Below are 12 crystals that contain iridium. Their net spin moment per atom, product of resistivity and mean free path, basal-plane Drude plasma energy and mean nearest-neighbour distance were calculated with PBEsol. The program was VASP 6.6.1.

| crystal | structure | net moment per atom (μB) | resistivity × mean free path (×10⁻¹⁶ Ω m²) | basal-plane Drude plasma energy (eV) | mean nearest-neighbour distance (Å) |
|---|---|---|---|---|---|
| AuIr | WC type | 0.16 | 6.13 | 6.59 | 2.7603 |
| Ag2PtIr | P4/mmm | 0.07 | 6.36 | 7.45 | 2.7060 |
| AgIr | P4/mmm | 0.18 | 4.86 | 8.11 | 2.6721 |
| NiIrRuGe | P4mm | 0.34 | 7.73 | 5.33 | 2.5504 |
| NiIr | P3m1 | 0.07 | 6.07 | 5.97 | 2.5057 |
| CoIr | P3m1 | 0.79 | 5.94 | 6.80 | 2.4952 |
| CoIr | P-3m1 | 0.81 | 6.15 | 6.61 | 2.4885 |
| Al3CoNiIr | P3m1 | 0.03 | 10.73 | 4.83 | 2.4866 |
| Al3Co2Ir | P4/mmm | 0.04 | 17.30 | 3.81 | 2.4817 |
| Co2NiIr | P-6m2 | 1.11 | 6.52 | 6.01 | 2.4737 |
| Co3Ir | R-3m | 1.28 | 5.24 | 6.70 | 2.4696 |
| Co2NiIr | P3m1 | 1.03 | 6.81 | 6.10 | 2.4575 |

The product of resistivity and mean free path ranges from 4.86 ×10⁻¹⁶ Ω m² for AgIr to 17.30 ×10⁻¹⁶ Ω m² for Al3Co2Ir. Compare the basal-plane Drude plasma energy with the product of resistivity and mean free path. Where the basal-plane Drude plasma energy is higher, the product of resistivity and mean free path tends to be smaller. Not every pair follows the trend. For Ag2PtIr, the basal-plane Drude plasma energy is 7.45 eV and the product of resistivity and mean free path is 6.36 ×10⁻¹⁶ Ω m². For NiIr, they are 5.97 eV and 6.07 ×10⁻¹⁶ Ω m². So Ag2PtIr has the higher basal-plane Drude plasma energy but the larger product of resistivity and mean free path.